# Crystals of space group I4/mmm: elastic constant C13 and density of states near the Fermi level

Calculated values of the elastic constant C13 and density of states near the Fermi level follow for 8 crystals of space group I4/mmm. The method is PBEsol, and the program is the unnamed code.

| crystal | C13 (GPa) | DOS within 0.2 eV of the Fermi level (states/eV per atom) |
|---|---|---|
| Hf4CN3 | 108 | 0.26 |
| Zr3HfN4 | 112 | 0.31 |
| AlCu8 | 141 | 0.33 |
| Ti2NbN3 | 122 | 0.42 |
| Mg | 35 | 0.43 |
| V7Ru | 160 | 1.08 |
| NiCu2Ru | 189 | 1.18 |
| Ni8W | 208 | 1.22 |

Highest value of elastic constant C13: Ni8W, 208 GPa. Lowest value: Mg, 35 GPa. A higher elastic constant C13 generally goes with a higher density of states near the Fermi level. Zr3HfN4 and Mg run against this tendency. Zr3HfN4 has the higher elastic constant C13, 112 GPa against 35 GPa, but its density of states near the Fermi level, 0.31 states/eV per atom, is lower than the 0.43 states/eV per atom of Mg.